For 9 crystals of space group I4/mmm we calculated density and degree of spin polarisation near the Fermi level with PBEsol, using GPAW, and collected the results in the table.

<table>
<tr><th>crystal</th><th>density (g/cm³)</th><th>degree of spin polarisation (%)</th></tr>
<tr><td>MnCo5Pt2</td><td>12.86</td><td>23.92</td></tr>
<tr><td>Mn3Sn</td><td>8.63</td><td>66.53</td></tr>
<tr><td>LaMn2Ge2</td><td>7.48</td><td>18.85</td></tr>
<tr><td>La2FeO4</td><td>7.20</td><td>41.01</td></tr>
<tr><td>LaCo2P2</td><td>6.84</td><td>36.58</td></tr>
<tr><td>CsFe2As2</td><td>6.26</td><td>65.14</td></tr>
<tr><td>BaMn2As2</td><td>6.26</td><td>16.00</td></tr>
<tr><td>KFe2As2</td><td>5.28</td><td>63.99</td></tr>
<tr><td>Ca2FeCl2O2</td><td>3.62</td><td>63.07</td></tr>
</table>

- Of all entries, MnCo5Pt2 has the highest density (12.86 g/cm³) and Ca2FeCl2O2 the lowest density (3.62 g/cm³).
- For these crystals, the density and the degree of spin polarisation near the Fermi level show no evident connection.
- Averaged over the 4 crystals that contain manganese, the density is 8.81 g/cm³, against 5.84 g/cm³ for the rest.